For 11 crystals of space group Pmmm that contain antimony, the lattice parameter a and formation energy were calculated with PBEsol using VASP, and the results are given below. Unlike the other columns, the mean atomic mass was obtained from the formula alone.

| crystal | a (Å) | mean atomic mass (u) | formation energy (eV/atom) |
|---|---|---|---|
| CaZn2SbN | 3.32 | 61.3 | -0.3072 |
| LiSbS2 | 3.49 | 48.2 | -0.4441 |
| CaZn2SbP | 3.75 | 64.7 | -0.3843 |
| TaSbO5 | 3.84 | 54.7 | -2.0850 |
| AlIn3Sb4 | 3.94 | 107.3 | 0.0831 |
| Ba2AuSbS4 | 4.20 | 90.2 | -0.9497 |
| LiLaCdSb2 | 4.26 | 100.4 | -0.6143 |
| CsKCa2Sb2 | 4.29 | 82.6 | -0.5572 |
| CaZn2BiSb | 4.33 | 100.3 | -0.0291 |
| Ba2AuSbSe4 | 4.38 | 113.7 | -0.8772 |
| SrCaSbI | 4.63 | 94.1 | -1.2861 |

The calculated lattice parameter a was largest for SrCaSbI (4.63 Å) and smallest for CaZn2SbN (3.32 Å). Crystals with a larger lattice parameter a mostly had a higher mean atomic mass as well. CsKCa2Sb2 and AlIn3Sb4 did not follow this tendency. CsKCa2Sb2 had the larger lattice parameter a of the two (4.29 Å against 3.94 Å), but its mean atomic mass of 82.6 u was lower than the 107.3 u of AlIn3Sb4.